The table lists product of resistivity and mean free path and elastic constant C44 for 11 crystals that contain rhodium. I calculated all values with PBEsol in the unnamed code.

| crystal | structure | resistivity × mean free path (×10⁻¹⁶ Ω m²) | C44 (GPa) |
|---|---|---|---|
| Al4CuRh | I422 | 9.936 | 35.09 |
| In2Rh | I4/mcm | 9.391 | 48.45 |
| PtRhSi | half-Heusler | 9.416 | 56.54 |
| Ti2CuRh | P4/mmm | 8.845 | 59.70 |
| TiAl2Rh | P3m1 | 9.925 | 64.39 |
| Ti2CuRh | P4mm | 11.726 | 94.53 |
| Ta2CuRh | I4/mmm | 7.280 | 116.38 |
| Al2RhRu | Heusler | 10.851 | 125.36 |
| Al3NiRhIr | P4mm | 12.553 | 128.34 |
| RhRu2 | CdI2 type | 4.301 | 176.60 |
| NbRh3 | Cu3Au type | 9.379 | 201.74 |

The product of resistivity and mean free path and the elastic constant C44 show no clear connection here. The elastic constant C44 is highest for NbRh3, with 201.74 GPa, and lowest for Al4CuRh, with 35.09 GPa.